The table lists the effective hole mass and minimum direct gap of 6 single layers, which I calculated with GLLB-SC in GPAW 26.7.0. I used structures that had been relaxed beforehand with LDA.

| crystal | hole mass (mₑ) | minimum direct gap (eV) |
|---|---|---|
| GaIn3Se3S | 2.7 | 2.65 |
| Ga4N3Cl3 | 2.4 | 4.62 |
| TiPbBr6 | 1.2 | 2.43 |
| Ba2GeSnTe4 | 0.3 | 0.72 |
| Ba2GeSnSe4 | 0.3 | 0.77 |
| SnSe | 0.1 | 1.23 |

Most crystals with a larger minimum direct gap also have a larger effective hole mass. Compared with Ba2GeSnTe4, SnSe has a larger minimum direct gap (1.23 eV against 0.72 eV) and still an effective hole mass that is smaller (0.1 mₑ against 0.3 mₑ). The mean effective hole mass is 0.2 mₑ for the 3 crystals that contain tin and 2.1 mₑ for the remaining ones.